Crystals of space group C2/m: Drude plasma energy and product of resistivity and mean free path

Using GPAW with PBEsol, we obtained the Drude plasma energy and product of resistivity and mean free path of 6 crystals of space group C2/m, listed in the table below. The mean atomic mass is not a result of the calculations. It follows directly from the formula.

| crystal | mean atomic mass (u) | Drude plasma energy (eV) | resistivity × mean free path (×10⁻¹⁶ Ω m²) |
|---|---|---|---|
| InAg | 111 | 8.95 | 8.2 |
| WP2 | 82 | 2.85 | 27.5 |
| FeRu | 78 | 7.09 | 4.8 |
| MoP2 | 53 | 2.50 | 34.9 |
| V2GeC | 47 | 5.13 | 7.6 |
| Na | 23 | 6.03 | 14.0 |

As the product of resistivity and mean free path grows, the Drude plasma energy tends to fall, though not in every case. Compare InAg and FeRu: the product of resistivity and mean free path is 8.2 ×10⁻¹⁶ Ω m² for InAg and 4.8 ×10⁻¹⁶ Ω m² for FeRu, while the Drude plasma energy is 8.95 eV and 7.09 eV. Against the tendency, the Drude plasma energy of InAg is higher. The Drude plasma energy is highest for InAg at 8.95 eV and lowest for MoP2 at 2.50 eV.